## Survey of maximum zone-centre phonon frequency without LO shift and lattice parameter b across crystals of space group Pmmm that contain copper

Listed below are 13 crystals of space group Pmmm that contain copper together with their maximum zone-centre phonon frequency without LO shift and lattice parameter b, each obtained from a PET-OMAD-S calculation in UPET.

```
crystal,"max. phonon at Γ, no LO shift (cm⁻¹)",b (Å)
CoCuAgSn,219.09,3.890
GaCdCu,240.24,4.112
ZnGaCu,262.36,4.158
Al5Cu,324.90,3.864
Ti2AlCu,332.44,3.860
AlGaCu,332.71,4.060
Ta2AlCu,341.09,4.024
Al3CuPtRh,375.27,4.139
Al3CuPtRu,388.61,4.087
Al3CuPtIr,391.28,4.163
Cu3Ag3AsN,865.77,4.696
Li3Cu3AsN,884.03,4.598
Na3Cu3AsN,891.95,5.311
```

In terms of lattice parameter b, Na3Cu3AsN (5.311 Å) and Ti2AlCu (3.860 Å) mark the two ends of the range. The maximum zone-centre phonon frequency without LO shift and the lattice parameter b broadly rise together: entries whose maximum zone-centre phonon frequency without LO shift is higher mostly have a lattice parameter b that is larger too. One departure from the trend involves Ta2AlCu and ZnGaCu. The maximum zone-centre phonon frequency without LO shift is 341.09 cm⁻¹ for Ta2AlCu and 262.36 cm⁻¹ for ZnGaCu, whereas the lattice parameter b is 4.024 Å and 4.158 Å respectively, so the lattice parameter b of Ta2AlCu is smaller despite its higher maximum zone-centre phonon frequency without LO shift. The 3 crystals that contain arsenic have a mean lattice parameter b of 4.868 Å, against 4.036 Å for the rest.